# Table of calculated maximum zone-centre phonon frequency without LO shift, mean nearest-neighbour distance and minimum optical phonon frequency: crystals that contain cobalt

This memo collects calculated maximum zone-centre phonon frequency without LO shift, mean nearest-neighbour distance and minimum optical phonon frequency for 9 crystals that contain cobalt. The calculations were run with PBEsol in the unnamed plane-wave code.

```
crystal	structure	max. phonon at Γ, no LO shift (cm⁻¹)	mean nearest-neighbour distance (Å)	min. optical phonon at Γ (cm⁻¹)
Fe4Co3Ni	Im-3m	313.12	2.4248	-58.5
CoCu2Ag	P-6m2	266.17	2.5218	58.9
CoCuSn4	P4/mmm	187.18	2.6829	64.5
Mn4Co3Pd	P4/mmm	316.62	2.4741	96.5
TiCoIr2	P4mm	277.49	2.4953	112.5
CoSi	Pnma	465.55	2.2571	143.4
Al4Co2CuRu	I4/mmm	391.94	2.4527	148.1
NbCo2Rh	P4/mmm	251.20	2.5980	158.8
Ti2Co	antifluorite	274.82	2.4777	243.8
```

The largest mean nearest-neighbour distance in the table belongs to CoCuSn4 (2.6829 Å), and the smallest belongs to CoSi (2.2571 Å). The mean nearest-neighbour distance and the maximum zone-centre phonon frequency without LO shift mostly move in opposite directions. A crystal with a larger mean nearest-neighbour distance usually has a lower maximum zone-centre phonon frequency without LO shift. Compare Mn4Co3Pd and Fe4Co3Ni: the mean nearest-neighbour distance is larger for Mn4Co3Pd (2.4741 Å as opposed to 2.4248 Å), yet the maximum zone-centre phonon frequency without LO shift of Mn4Co3Pd is higher, at 316.62 cm⁻¹ against 313.12 cm⁻¹. Negative values in the phonon frequency table are the usual way of listing imaginary frequencies. Any such entry means the structure, as given, is not stable.